Calculated band gap and electron affinity of films that contain oxygen

Below are 8 films that contain oxygen. For each, band gap and electron affinity were calculated with PBE+D3, using SIESTA.

| crystal | crystal structure | film | band gap (eV) | electron affinity (eV) |
|---|---|---|---|---|
| ZnSnO3(100) | C2/m | 12.6 Å | 0.5 | 5.6 |
| SnO2(100) | – | 11 Å, O at the surface | 0.8 | 6.6 |
| ZnO(10-10) | wurtzite | 11.2 Å | 1.1 | 4.8 |
| MgPbO2(100) | P4/nmm | 6.4 Å | 1.3 | 3.3 |
| LaSbO4(001) | Pbcn | 7.7 Å | 1.8 | 4.3 |
| CdSO4(100) | Pmn2_1 | 6.6 Å | 2.6 | 4.8 |
| MgO(001) | rock salt | 4.2 Å | 3.7 | 1.5 |
| La2O3(0001) | P-3m1 | 12.1 Å | 4.1 | 1.4 |

The band gap is largest for La2O3(0001) (4.1 eV) and smallest for ZnSnO3(100) (0.5 eV). A larger band gap mostly goes with a smaller electron affinity. Compare CdSO4(100) and MgPbO2(100). For CdSO4(100), the band gap is 2.6 eV, for MgPbO2(100) it is 1.3 eV. So the band gap of CdSO4(100) is larger. But the electron affinity of CdSO4(100), 4.8 eV, is larger than that of MgPbO2(100), 3.3 eV.